# Computed density and mean nearest-neighbour distance of crystals of space group P6_3/mmc that contain nitrogen

Using VASP 6.6.1 at the PBEsol level, we obtain the density and mean nearest-neighbour distance of 14 crystals of space group P6_3/mmc that contain nitrogen, listed in the table.

```
crystal	density (g/cm³)	mean nearest-neighbour distance (Å)
Ti2AlN	4.406	2.251
GaSiN2	4.642	1.774
Ti4AlN3	4.885	2.165
Ti4SiN3	5.074	2.150
CrBeN2	5.275	1.902
TlCN2	6.350	1.567
VN	6.415	2.042
Ti2InN	6.645	2.298
RuMoN2	9.607	2.129
AlWN2	10.675	2.066
InWN2	11.077	2.232
GaWN2	11.079	2.167
BeReN2	11.301	1.978
TaMo2N3	11.387	2.176
```

The mean nearest-neighbour distance spans from 1.567 Å for TlCN2 to 2.298 Å for Ti2InN. In this table the density and the mean nearest-neighbour distance show no clear relation. The mean nearest-neighbour distance rises steadily through the series AlWN2 2.066 Å, GaWN2 2.167 Å, InWN2 2.232 Å, in which one element descends its group.